This table reports calculated volume per atom, formation energy and band gap for 13 crystals of space group R3m. The calculations were made with WC in SIESTA.

```
crystal,volume per atom (Å³),formation energy (eV/atom),band gap (eV)
Zr2HfNb2N5,11.29,-1.86,0.0
RbIO3,17.91,-0.94,1.6
Zn3CdSeS3,21.16,-0.77,1.6
Al4GaAsP4,21.20,-0.53,1.3
CuInS2,21.08,-0.46,0.0
LiIn3Pt2,21.07,-0.42,0.0
ZnIn3Pt2,20.70,-0.39,0.0
InAgSeS,20.81,-0.39,0.0
AlIn3P4,24.45,-0.28,1.0
Ga2In2SbAs3,27.50,-0.17,0.0
InAlSb2,32.28,-0.10,0.4
GaInSbAs,29.18,-0.10,0.0
AgBiSe2,29.67,-0.02,1.0
```

InAlSb2 has the largest volume per atom in the table, at 32.28 Å³, while Zr2HfNb2N5 has the smallest, at 11.29 Å³. The table shows a general trend of larger volumes per atom in crystals with higher formation energies. ZnIn3Pt2 does not fit this tendency: its formation energy is higher than that of Zn3CdSeS3 (-0.39 eV/atom against -0.77 eV/atom), yet its volume per atom is smaller (20.70 Å³ against 21.16 Å³). The 3 crystals that contain antimony have a mean volume per atom of 29.65 Å³, and the others one of 20.93 Å³.